UPET calculations with PET-OMat-S supplied the formation energy and volume per atom of the 10 crystals that contain cobalt tabulated below.

| crystal | structure | formation energy (eV/atom) | volume per atom (Å³) |
|---|---|---|---|
| LaCo2Ge2 | I4/mmm | -0.589 | 17.30 |
| CoNiPdSi6 | Imm2 | -0.349 | 13.96 |
| FeCo2NiB4 | Pm | -0.341 | 7.83 |
| TiNbAl2Co8 | P3m1 | -0.285 | 12.15 |
| ThCo2H2 | P6/mmm | -0.237 | 11.32 |
| Al3Co | Cu3Au type | -0.223 | 13.58 |
| CoNi3 | R-3m | -0.003 | 10.77 |
| TaCo2Ag | P4/mmm | 0.097 | 13.66 |
| Cr2GaCo | Heusler | 0.149 | 12.62 |
| CoAg | P4/mmm | 0.461 | 14.49 |

LaCo2Ge2 shows the largest volume per atom in the table (17.30 Å³), while FeCo2NiB4 shows the smallest (7.83 Å³). Sorting the table by formation energy does not bring the volumes per atom into any clear order. The 3 crystals that contain nickel have a mean volume per atom of 10.85 Å³. The others average 13.59 Å³.